Here we list band gap and effective electron mass for 9 crystals of three elements. The calculations used PBEsol and were run in VASP.

| crystal | structure | band gap (eV) | electron mass (mₑ) |
|---|---|---|---|
| Si3CO8 | R3m | 5.07 | 0.60 |
| ZrHfO4 | Pban | 4.19 | 0.82 |
| TiSnO4 | P312 | 3.35 | 1.88 |
| TiSi3O8 | C222 | 3.05 | 3.32 |
| La2Ti2O7 | Cmc2_1 | 2.78 | 1.40 |
| NaAsF4 | Cmmm | 2.33 | 1.10 |
| Ca4PdO6 | R-3c | 1.85 | 1.72 |
| NbAlO4 | Cmmm | 1.42 | 0.84 |
| CdTeO4 | Pmn2_1 | 1.13 | 0.25 |

In this table, the effective electron mass says little about the band gap. The 3 crystals that contain titanium have a mean effective electron mass of 2.20 mₑ. The others have a mean of 0.89 mₑ. TiSi3O8 has the largest effective electron mass in the table, 3.32 mₑ. CdTeO4 has the smallest effective electron mass, 0.25 mₑ.